# Calculated distance to the site's neighbours and change in volume per atom for point defects in crystals that contain iron

Here we list distance to the site's neighbours and change in volume per atom for 8 point defects in crystals that contain iron. The calculations used SevenNet-0 and were run in SevenNet.

| crystal | crystal structure | defect | mean distance to neighbours (Å) | change in volume (%) |
|---|---|---|---|---|
| BiFeO3 | R3c | Ge-doped, cell of 30 atoms | 1.95 | -1.71 |
| GeFe2O4 | spinel | Cu-doped, cell of 28 atoms | 1.99 | -0.59 |
| LaFeSi | P4/nmm | Zn-doped, cell of 24 atoms | 2.49 | 0.49 |
| FeNi | C2 | 5.56% Co | 2.50 | -0.24 |
| FePd | R-3m | Zn-doped, cell of 32 atoms | 2.68 | -0.73 |
| TiVFe2 | P4/mmm | 12.5% Sc, +1% biaxial strain in the (001) plane | 2.70 | 1.14 |
| FeNiPt2 | P4/mmm | 25% Al | 2.71 | 4.04 |
| Fe2W | P6_3/mmc | 8.33% Hf | 2.83 | 1.32 |

The largest change in volume per atom belongs to FeNiPt2 with 25% Al (4.04 %). The smallest change in volume per atom belongs to Ge-doped BiFeO3 (-1.71 %). Crystals with a larger change in volume per atom mostly have a larger distance to the site's neighbours as well. There are exceptions. Compare Zn-doped LaFeSi and Zn-doped FePd. Zn-doped LaFeSi has the larger change in volume per atom, 0.49 % against -0.73 %. But its distance to the site's neighbours is smaller, 2.49 Å against 2.68 Å.